# Poisson's ratio and mean nearest-neighbour distance of crystals with the rock-salt structure

This table holds calculated Poisson's ratio and mean nearest-neighbour distance for 10 crystals with the rock-salt structure. The method is LDA, the program CP2K.

```
crystal,Poisson's ratio,mean nearest-neighbour distance (Å)
SnTe,0.222,3.125
MgO,0.176,2.097
MgS,0.189,2.584
CdO,0.353,2.334
InC,0.306,2.368
VN,0.283,2.023
SnO,0.387,2.502
SiC,0.165,1.999
SnC,0.214,2.349
LaAs,0.248,3.038
```

In this table, mean nearest-neighbour distance and Poisson's ratio show no clear relation. The highest Poisson's ratio in the table belongs to SnO, 0.387, the lowest to SiC, 0.165. The 3 crystals that contain oxygen have a mean Poisson's ratio of 0.305, the others one of 0.232. Similar mean nearest-neighbour distance does not mean similar Poisson's ratio: VN and SiC have 2.023 Å and 1.999 Å, but 0.283 and 0.165.